Crystals of space group Cmmm that contain aluminium and their formation energy, shear modulus, bulk modulus and density

We ran PBEsol calculations in the unnamed plane-wave code on 14 crystals of space group Cmmm that contain aluminium, and what you see in the table are the resulting formation energy, shear modulus, bulk modulus and density.

| crystal | formation energy (eV/atom) | shear modulus (GPa) | bulk modulus (GPa) | density (g/cm³) |
|---|---|---|---|---|
| TiAl2 | -0.440 | 86 | 114.88 | 3.6 |
| Al7Ru | -0.173 | 40 | 116.28 | 4.0 |
| Al14NiPt | -0.192 | 52 | 104.53 | 4.3 |
| V2ZnAl5 | -0.233 | 99 | 127.90 | 4.4 |
| NbAl6W | -0.265 | 97 | 143.61 | 6.0 |
| TiTa4Al18W | -0.310 | 108 | 137.18 | 6.5 |
| Al3FeNi4 | -0.488 | 61 | 177.67 | 6.7 |
| AlMo2B2 | -0.501 | 144 | 250.03 | 7.3 |
| Al3CuRu2 | -0.596 | 104 | 188.38 | 7.4 |
| Y2AlGaNi8 | -0.514 | 73 | 156.04 | 7.6 |
| TiAl5Ru6 | -0.678 | 110 | 222.53 | 8.2 |
| TaNbAl10Pt4 | -0.609 | 65 | 149.26 | 9.1 |
| AlRe2B2 | -0.241 | 134 | 298.71 | 13.3 |
| AlW7 | 0.007 | 134 | 287.04 | 17.5 |

Now compare density with bulk modulus: crystals with a higher density mostly have a higher bulk modulus too. Not every crystal fits, though. TaNbAl10Pt4 has a density of 9.1 g/cm³ against 7.3 g/cm³ for AlMo2B2, but its bulk modulus, at 149.26 GPa, is lower than the 250.03 GPa of AlMo2B2. The bulk modulus spans from 104.53 GPa for Al14NiPt up to 298.71 GPa for AlRe2B2.